Below are lattice parameter a and density for 6 crystals of space group P4/nmm that contain antimony, as obtained from calculations with PBE in Quantum ESPRESSO 7.5. The column for mean atomic mass is computed from the formula alone.

```
crystal   mean atomic mass (u)  a (Å)  density (g/cm³)
LaSbTe                   129.4  4.426              6.8
NaMgSb                    56.4  4.653              3.4
SrZnSbF                   73.4  4.329              5.5
YPd2Sb2                  109.1  4.452              8.0
Hf2Sb                    159.6  4.092             12.0
LaSbSe2O                  86.9  4.102              5.8
```

- Where the mean atomic mass is higher, the density is usually higher too.
- LaSbTe and YPd2Sb2 do not follow this tendency. LaSbTe has the higher mean atomic mass (129.4 u against 109.1 u), but its density is lower (6.8 g/cm³ against 8.0 g/cm³).
- The lower density of LaSbTe compared with YPd2Sb2 comes from the volume per atom alone. It is 31.5 Å³ in LaSbTe and 22.6 Å³ in YPd2Sb2, which more than compensates for the heavier atoms of LaSbTe.
- The density ranges from 3.4 g/cm³ for NaMgSb to 12.0 g/cm³ for Hf2Sb.